# Films with (11-20) faces: mean nearest-neighbour distance, work function and surface energy

Listed here are 12 films with (11-20) faces with their mean nearest-neighbour distance, work function and surface energy, calculated with PBEsol in Quantum ESPRESSO.

| crystal | crystal structure | film | mean nearest-neighbour distance (Å) | work function (eV) | surface energy (J/m²) |
|---|---|---|---|---|---|
| CoPd(11-20) | WC type | 7.9 Å | 2.4202 | 4.69 | 2.10 |
| In2NiCu2Au(11-20) | P3m1 | 8.8 Å | 2.5825 | 4.46 | 0.97 |
| TiAlN2(11-20) | R-3m | 5.8 Å | 1.9612 | 4.03 | 3.04 |
| FeCu(11-20) | R-3m | 4.9 Å | 2.3779 | 4.35 | 2.27 |
| In2Bi(11-20) | P6_3/mmc | 8.1 Å | 3.1345 | 3.77 | 0.38 |
| Cd2NF(11-20) | R-3m | 6.9 Å | 2.2534 | 4.55 | 0.97 |
| In2SbP(11-20) | R-3m | 5.9 Å | 2.7133 | 4.16 | 0.66 |
| SiSn(11-20) | NiAs type | 3.8 Å | 2.7265 | 4.80 | 0.64 |
| HfNbC2(11-20) | P-6m2 | 8.0 Å | 2.1656 | 3.81 | 3.67 |
| Al7Ni(11-20) | P-6m2 | 7.1 Å | 2.5965 | 4.15 | 1.16 |
| CaSi2(11-20) | CdI2 type | 15.5 Å | 2.5915 | 3.97 | 0.86 |
| LaCu2(11-20) | P6/mmm | 8.5 Å | 2.6241 | 3.51 | 1.31 |

There is a tendency for the surface energy to decrease as the mean nearest-neighbour distance increases. The tendency does not hold for LaCu2(11-20) and In2NiCu2Au(11-20). Although the mean nearest-neighbour distance of LaCu2(11-20) is larger (2.6241 Å against 2.5825 Å), its surface energy is higher (1.31 J/m² against 0.97 J/m²). Of all entries, In2Bi(11-20) has the largest mean nearest-neighbour distance (3.1345 Å). TiAlN2(11-20) has the smallest (1.9612 Å).